Computed density of states near the Fermi level and Fermi velocity for crystals that contain cobalt

Listed below are 15 crystals that contain cobalt together with their density of states near the Fermi level and Fermi velocity. These values were obtained from SCAN calculations in VASP 6.6.1. The geometries were taken from an earlier relaxation with PBEsol. It should be kept in mind that the mean atomic mass follows from the composition and was not calculated.

| crystal | structure | DOS within 0.2 eV of the Fermi level (states/eV per atom) | mean atomic mass (u) | mean Fermi velocity (×10⁵ m/s) |
|---|---|---|---|---|
| FeCoNi | P3m1 | 1.0 | 57.8 | 3.01 |
| CrCoAsP | P3m1 | 0.7 | 54.2 | 3.08 |
| MnCo | WC type | 1.3 | 56.9 | 3.20 |
| Co2NiPt | C2/m | 0.8 | 92.9 | 3.62 |
| FeCo2Ni | P2/m | 0.7 | 58.1 | 3.66 |
| CoIr | P-3m1 | 0.9 | 125.6 | 3.71 |
| CdCo | WC type | 0.7 | 85.7 | 4.28 |
| Co3Pd | P4/mmm | 0.6 | 70.8 | 4.67 |
| CoCu | P4/nmm | 0.5 | 61.2 | 4.88 |
| FeCoNiPt | Pmmm | 0.4 | 92.1 | 5.01 |
| MnCoAgGe | F-43m | 0.4 | 73.6 | 5.38 |
| ZnCo2Ge | Heusler | 0.5 | 64.0 | 5.45 |
| Al2CoCu | Heusler | 0.5 | 44.1 | 5.61 |
| Co2WMo | Cmmm | 0.5 | 99.4 | 5.79 |
| Al3Co | Cu3Au type | 0.3 | 35.0 | 5.97 |

The highest Fermi velocity in the table belongs to Al3Co (5.97 ×10⁵ m/s). The lowest belongs to FeCoNi (3.01 ×10⁵ m/s). A tendency is apparent: where the density of states near the Fermi level is higher, the Fermi velocity is usually lower. This does not hold for CoIr and CrCoAsP. The density of states near the Fermi level is 0.9 states/eV per atom for CoIr and 0.7 states/eV per atom for CrCoAsP, whereas the Fermi velocity is 3.71 ×10⁵ m/s for CoIr and 3.08 ×10⁵ m/s for CrCoAsP, so that the Fermi velocity of CoIr is higher. Another case of this kind is found in Al2CoCu and FeCoNiPt. The density of states near the Fermi level of Al2CoCu, 0.5 states/eV per atom, is higher than that of FeCoNiPt, 0.4 states/eV per atom. Nevertheless, the Fermi velocity of Al2CoCu (5.61 ×10⁵ m/s) is higher than that of FeCoNiPt (5.01 ×10⁵ m/s).